Density of states near the Fermi level and volume per atom of crystals that contain tungsten

We report the density of states near the Fermi level and volume per atom of 12 crystals that contain tungsten, calculated at the r2SCAN+rVV10 level with the unnamed plane-wave code.

<table>
<tr><th>crystal</th><th>DOS within 0.2 eV of the Fermi level (states/eV per atom)</th><th>volume per atom (Å³)</th></tr>
<tr><td>ZrWC2 (P-6m2)</td><td>0.1</td><td>11.34</td></tr>
<tr><td>Co4W (I4/m)</td><td>0.7</td><td>11.45</td></tr>
<tr><td>WO (Pm-3m)</td><td>0.8</td><td>11.55</td></tr>
<tr><td>Cu4W (I4/m)</td><td>0.6</td><td>12.26</td></tr>
<tr><td>CoW (P4/mmm)</td><td>0.5</td><td>12.75</td></tr>
<tr><td>Ru8W (I4/mmm)</td><td>1.1</td><td>13.71</td></tr>
<tr><td>Ru4W (I4/m)</td><td>1.0</td><td>13.92</td></tr>
<tr><td>ZrWGe2 (P-6m2)</td><td>0.8</td><td>18.35</td></tr>
<tr><td>TaWS4 (Cm)</td><td>0.4</td><td>18.68</td></tr>
<tr><td>PtWS4 (P2/m)</td><td>0.4</td><td>19.12</td></tr>
<tr><td>WPI (P6_3mc)</td><td>0.2</td><td>20.88</td></tr>
<tr><td>ZrWSe4 (P3m1)</td><td>0.3</td><td>23.20</td></tr>
</table>

The density of states near the Fermi level is highest for Ru8W (1.1 states/eV per atom) and lowest for ZrWC2 (0.1 states/eV per atom). No clear trend links the density of states near the Fermi level to the volume per atom within this table.